Results for crystals of two elements: densities of states near the Fermi level

Here the calculated densities of states near the Fermi level are shown for 18 crystals of two elements. The values come from revPBE calculations carried out in PySCF. The crystal structures used here were relaxed beforehand with PBE. Unlike the other columns, the mean atomic mass needs no calculation, since it is fixed by the formula alone.

\begin{tabular}{lrrr}
\hline
crystal & structure & DOS within 0.2 eV of the Fermi level (states/eV per atom) & mean atomic mass (u) \\
\hline
Pt3Pb & Cu3Au type & 0.310 & 198.11 \\
TaW2 & CdI2 type & 0.454 & 182.88 \\
Pt3Sn & Cu3Au type & 0.312 & 175.99 \\
InPt3 & Cu3Au type & 0.782 & 175.01 \\
LaBi & rock salt & 0.149 & 173.94 \\
AgAu & R-3m & 0.283 & 152.42 \\
Ag3Pd & I4/mmm & 0.286 & 107.51 \\
ErS & zinc blende & 7.544 & 99.66 \\
Cu2Sb & P4/nmm & 0.317 & 82.95 \\
SiSn & P3m1 & 0.166 & 73.40 \\
AlAg & Pmmn & 0.239 & 67.43 \\
ZrS & rock salt & 0.707 & 61.64 \\
YS & rock salt & 0.447 & 60.48 \\
ZnAl & R-3m & 0.328 & 46.18 \\
ScS & rock salt & 0.537 & 38.51 \\
FeO & rock salt & 0.670 & 35.92 \\
RuB4 & Pnnm & 0.238 & 28.86 \\
SiC & P3m1 & 0.269 & 20.05 \\
\hline
\end{tabular}

Of the crystals in the table, ErS has the highest density of states near the Fermi level, at 7.544 states/eV per atom, and LaBi has the lowest, at 0.149 states/eV per atom. There is no clear connection here between the density of states near the Fermi level and the mean atomic mass. Although Pt3Sn and Cu2Sb are close in density of states near the Fermi level (0.312 states/eV per atom and 0.317 states/eV per atom), their mean atomic mass is clearly not the same, at 175.99 u for Pt3Sn and 82.95 u for Cu2Sb.